## Films with (110) faces, electron affinity, ionisation energy and minimum direct gap from calculation

For 19 films with (110) faces, the electron affinity, ionisation energy and minimum direct gap given below were calculated with r2SCAN+D3(BJ) using GPAW 26.7.0. All structures are those obtained by prior relaxation with PBEsol.

```
crystal        crystal structure                     film  electron affinity (eV)  ionisation energy (eV)  minimum direct gap (eV)
CsBr(110)              CsCl type                   12.0 Å                   0.690                     5.5                     4.78
BaO(110)               rock salt                   11.7 Å                   0.733                     2.7                     2.19
NaCl(110)              rock salt                   11.9 Å                   1.403                     6.6                     5.18
LiI(110)                       –  10 Å, Li at the surface                   1.676                     5.9                     4.26
SiC(110)             zinc blende          6.2 Å, H-capped                   2.503                     5.4                     2.88
CuCl(110)            zinc blende                    7.5 Å                   3.647                     5.4                     1.76
AlP(110)             zinc blende                    3.9 Å                   3.695                     6.3                     2.82
ZnSe(110)            zinc blende                   15.9 Å                   3.731                     5.9                     2.22
Li3Ag2I5(110)                  –  10 Å, Ag at the surface                   3.807                     6.1                     2.27
Cd2TeSe(110)                   –   9 Å, Te at the surface                   3.810                     5.4                     1.63
GaCuSe2(110)               I-42d                    7.9 Å                   3.847                     5.3                     1.45
GaAgTe2(110)               I-42d                   11.1 Å                   3.853                     5.4                     1.63
GaSb(110)            zinc blende                   13.0 Å                   4.031                     4.7                     1.06
CdSe(110)                      –   9 Å, Se at the surface                   4.190                     6.0                     1.79
Cd2SeS(110)                    –    9 Å, S at the surface                   4.288                     6.1                     1.81
HgTe(110)            zinc blende                   11.5 Å                   4.299                     5.0                     0.72
GaP(110)                       –   10 Å, P at the surface                   4.374                     5.6                     1.93
InAs(110)            zinc blende                    6.5 Å                   4.484                     5.1                     1.17
BP(110)              zinc blende                   16.0 Å                   5.060                     5.7                     1.76
```

HgTe(110) has the smallest minimum direct gap (0.72 eV), and NaCl(110) the largest (5.18 eV). In most cases the minimum direct gap is smaller where the electron affinity is larger.

GaP(110) departs from this: its electron affinity is larger than that of GaCuSe2(110) (4.374 eV against 3.847 eV), yet its minimum direct gap is larger (1.93 eV against 1.45 eV). The tendency likewise fails for BP(110) and GaSb(110), since BP(110) combines the larger electron affinity, 5.060 eV against 4.031 eV, with a larger minimum direct gap, 1.76 eV against 1.06 eV.